Change in volume per atom and distance to the site's neighbours of point defects in crystals that contain niobium

Let's look at 18 point defects in crystals that contain niobium. We use Quantum ESPRESSO 7.5 with PBEsol to calculate their change in volume per atom and distance to the site's neighbours, and the table sums them up.

```json
[
  {"crystal": "NaLiNb2O6", "crystal structure": "R3", "defect": "16.7% F", "change in volume (%)": 1.703, "mean distance to neighbours (Å)": 2.14},
  {"crystal": "Nb6AlAs", "crystal structure": "Pm-3", "defect": "Ge-doped, cell of 32 atoms", "change in volume (%)": 0.132, "mean distance to neighbours (Å)": 2.86},
  {"crystal": "TiNbC2", "crystal structure": "R-3m", "defect": "25% B", "change in volume (%)": 2.440, "mean distance to neighbours (Å)": 2.24},
  {"crystal": "Ti2TaNbRu4", "crystal structure": "P4/mmm", "defect": "25% Hf", "change in volume (%)": 1.892, "mean distance to neighbours (Å)": 2.74},
  {"crystal": "TaNbRu2", "crystal structure": "P4/mmm", "defect": "25% W, −0.8% biaxial strain in the (001) plane", "change in volume (%)": 0.448, "mean distance to neighbours (Å)": 2.64},
  {"crystal": "NbN", "crystal structure": "WC type", "defect": "25% Zn", "change in volume (%)": -1.090, "mean distance to neighbours (Å)": 2.24},
  {"crystal": "TaNb5N6", "crystal structure": "P-6m2", "defect": "20% Ti", "change in volume (%)": -1.725, "mean distance to neighbours (Å)": 2.17},
  {"crystal": "LiNbO2", "crystal structure": "P6_3/mmc", "defect": "N-doped, cell of 32 atoms", "change in volume (%)": 0.735, "mean distance to neighbours (Å)": 2.08},
  {"crystal": "RbKNb2O6", "crystal structure": "Amm2", "defect": "16.7% N", "change in volume (%)": 22.090, "mean distance to neighbours (Å)": 2.00},
  {"crystal": "TiNbCN", "crystal structure": "P3m1", "defect": "25% B", "change in volume (%)": 1.615, "mean distance to neighbours (Å)": 2.23},
  {"crystal": "Nb6AlSb", "crystal structure": "Pm-3", "defect": "25% Pb", "change in volume (%)": 1.250, "mean distance to neighbours (Å)": 2.99},
  {"crystal": "TaNbN2", "crystal structure": "P-6", "defect": "11.1% W", "change in volume (%)": -0.244, "mean distance to neighbours (Å)": 2.00},
  {"crystal": "TiNbMo2N4", "crystal structure": "P2/m", "defect": "25% W", "change in volume (%)": 0.203, "mean distance to neighbours (Å)": 2.16},
  {"crystal": "NbV3O8", "crystal structure": "Pmm2", "defect": "6.25% N", "change in volume (%)": -0.881, "mean distance to neighbours (Å)": 1.87},
  {"crystal": "TaNb3N4", "crystal structure": "P-6m2", "defect": "F-doped, cell of 32 atoms", "change in volume (%)": 1.403, "mean distance to neighbours (Å)": 2.30},
  {"crystal": "Hf3NbN4", "crystal structure": "Pm-3m", "defect": "S-doped, cell of 32 atoms", "change in volume (%)": 2.938, "mean distance to neighbours (Å)": 2.39},
  {"crystal": "Li2TaNbO6", "crystal structure": "R3", "defect": "Mg-doped, cell of 40 atoms", "change in volume (%)": 1.002, "mean distance to neighbours (Å)": 2.11},
  {"crystal": "Nb2WCN2", "crystal structure": "P3m1", "defect": "S-doped, cell of 24 atoms", "change in volume (%)": 3.488, "mean distance to neighbours (Å)": 2.33}
]
```

In this table, distance to the site's neighbours and change in volume per atom don't track each other in any clear way. RbKNb2O6 with 16.7% N has the largest change in volume per atom in the table, 22.090 %, and TaNb5N6 with 20% Ti has the smallest, -1.725 %.